The table below lists the maximum gap near the Fermi level, substitution energy and distance to the site's neighbours of 12 bismuth-doped crystals. All values were calculated with r2SCAN+rVV10 in VASP.

```
crystal      crystal structure                      defect  max. gap near the Fermi level (eV)  substitution energy (eV)  mean distance to neighbours (Å)
HfSnS4                   P-3m1  Bi-doped, cell of 24 atoms                                 1.1                       5.5                            2.681
Ga2SeS                   P-6m2  Bi-doped, cell of 32 atoms                                 1.4                       2.9                            2.675
Ge7SnSe8                    Cm  Bi-doped, cell of 32 atoms                                 0.7                       1.9                            2.781
WTe2                  P6_3/mmc  Bi-doped, cell of 24 atoms                                 0.7                       1.7                            2.863
Ge2Sn2Te3Se                 Pm  Bi-doped, cell of 32 atoms                                 0.3                       0.8                            3.292
SnSb2Te4                  R-3m  Bi-doped, cell of 28 atoms                                 0.3                       0.7                            3.156
Ge3SnSe3S                   Pm  Bi-doped, cell of 32 atoms                                 0.7                       0.6                            2.785
GeSnTeS                    R3m  Bi-doped, cell of 28 atoms                                 0.5                       0.5                            3.027
GeSb2Te3S                  R3m  Bi-doped, cell of 28 atoms                                 0.3                       0.2                            2.989
GeSb2Te4                   R3m  Bi-doped, cell of 28 atoms                                 0.3                      -0.3                            3.125
GeSb4Te7                 P-3m1  Bi-doped, cell of 48 atoms                                 0.4                      -0.3                            3.135
Sb2Te3                    R-3m  Bi-doped, cell of 35 atoms                                 0.3                      -0.3                            3.145
```

The distance to the site's neighbours ranged from 2.675 Å for Bi-doped Ga2SeS to 3.292 Å for Bi-doped Ge2Sn2Te3Se. When the crystals were compared, those with a larger distance to the site's neighbours mostly had a smaller maximum gap near the Fermi level.

The trend was broken by Bi-doped GeSb4Te7 and Bi-doped GeSb2Te3S: although the distance to the site's neighbours of Bi-doped GeSb4Te7 (3.135 Å) was larger than that of Bi-doped GeSb2Te3S (2.989 Å), its maximum gap near the Fermi level (0.4 eV) was larger than that of Bi-doped GeSb2Te3S (0.3 eV). For the 8 crystals that contain tellurium, the mean distance to the site's neighbours came to 3.091 Å, compared with 2.731 Å for all the others.